Computed maximum shift of a host atom, gap between filled and empty levels and outward shift of the neighbours of point defects in crystals that contain bromine

This table lists maximum shift of a host atom, gap between filled and empty levels and outward shift of the neighbours for 6 point defects in crystals that contain bromine. All values were calculated with r2SCAN+D3(BJ) in VASP 6.6.1.

```
crystal	crystal structure	defect	max. shift of a host atom (Å)	gap between filled and empty levels (eV)	mean outward shift of neighbours (Å)
H6C6Br3N	P2_1/m	C vacancy (site 6 of 6), cell of 31 atoms	0.929	0.70	-0.712
BiBrO	P4/nmm	Bi vacancy, cell of 23 atoms	0.246	0.00	0.244
ZrBrN	Pmmn	N vacancy, cell of 23 atoms	0.107	0.00	0.056
BeBr2	Ibam	Br vacancy, cell of 29 atoms	0.344	2.23	0.007
BiSBr	Pnma	S vacancy, cell of 23 atoms	0.464	1.82	-0.178
NaBiAsBr	R3m	As vacancy, cell of 27 atoms	0.211	0.00	-0.070
```

The gaps between filled and empty levels mostly follow the maximum shifts of a host atom. A crystal with a larger maximum shift of a host atom usually has a larger gap between filled and empty levels. The C vacancy in H6C6Br3N and the Br vacancy in BeBr2 are one exception to this. The maximum shift of a host atom of the C vacancy in H6C6Br3N is larger (0.929 Å against 0.344 Å). Its gap between filled and empty levels is smaller (0.70 eV against 2.23 eV).